Crystals that contain phosphorus: densities of states near the Fermi level

Below are densities of states near the Fermi level for 10 crystals that contain phosphorus. The values come from LDA calculations run in FLEUR. Structures come from an earlier relaxation with PBE+D3(BJ). The formula alone gives the mean atomic mass. It is not an output of the calculations.

```
crystal   structure  mean atomic mass (u)  DOS within 0.2 eV of the Fermi level (states/eV per atom)
CoP4           Immm                  36.6                                                      0.488
Ca2P           R-3m                  37.0                                                      0.706
ScNbPS2         R3m                  46.6                                                      0.455
NbPF          P-6m2                  47.6                                                      0.436
MoPF          P-6m2                  48.6                                                      0.881
ScNbPSe2        R3m                  65.4                                                      0.426
WMoP2Cl2      P-6m2                  68.8                                                      0.688
AgSbPCl        Amm2                  74.0                                                      0.196
WPF           P-6m2                  77.9                                                      0.873
ScNbPTe2        R3m                  84.8                                                      0.696
```

The density of states near the Fermi level ranges from 0.196 states/eV per atom for AgSbPCl to 0.881 states/eV per atom for MoPF. No clear link between mean atomic mass and density of states near the Fermi level appears here. No steady trend in density of states near the Fermi level appears down the group: ScNbPS2 0.455 states/eV per atom, ScNbPSe2 0.426 states/eV per atom, ScNbPTe2 0.696 states/eV per atom.